**Volume per atom and density of elemental crystals**

This table gives 8 elemental crystals and their volume per atom and density. All values come from PBE+D2 calculations run in ABINIT 10.8.3.

| crystal | structure | volume per atom (Å³) | density (g/cm³) |
|---|---|---|---|
| Be | hcp | 7.66 | 2.0 |
| As | P6/mmm | 24.59 | 5.1 |
| Ge | P6_3/mmc | 22.51 | 5.4 |
| Ge | Cmmm | 18.32 | 6.6 |
| In | fcc | 27.79 | 6.9 |
| Sn | I4_1/amd | 26.91 | 7.3 |
| Pd | hcp | 14.77 | 12.0 |
| Ru | hcp | 13.29 | 12.6 |

Among these crystals, the density is highest for Ru and lowest for Be. The values are 12.6 g/cm³ and 2.0 g/cm³. In this table, the density and the volume per atom show no clear relation. Density is the mean atomic mass divided by the volume per atom. With the mass in u and the volume in Å³, the quotient times 1.6605 gives the density in g/cm³.